### Table of densities of states near the Fermi level for crystals of space group R-3m

Using PBEsol as implemented in Quantum ESPRESSO, the densities of states near the Fermi level were computed for 11 crystals of space group R-3m. The table summarizes these values. The mean atomic mass needs no calculation, since it is determined by the formula of each crystal.

| crystal | DOS within 0.2 eV of the Fermi level (states/eV per atom) | mean atomic mass (u) |
|---|---|---|
| Zn5TeS4 | 0.157 | 58.27 |
| Ga4As3 | 0.415 | 71.95 |
| Li3Ga2 | 0.183 | 32.05 |
| CdAg2 | 0.268 | 109.38 |
| Ti3AlN4 | 0.367 | 28.33 |
| Sc | 1.843 | 44.96 |
| WMo4 | 0.830 | 113.53 |
| HfTa3N4 | 0.358 | 97.17 |
| LiSn2As2 | 0.303 | 78.84 |
| Zn2PF | 0.182 | 45.18 |
| Al4Cd | 0.429 | 44.07 |

No clear connection between the density of states near the Fermi level and the mean atomic mass can be seen among these crystals. The values of density of states near the Fermi level span the interval between Zn5TeS4, at 0.157 states/eV per atom, and Sc, at 1.843 states/eV per atom.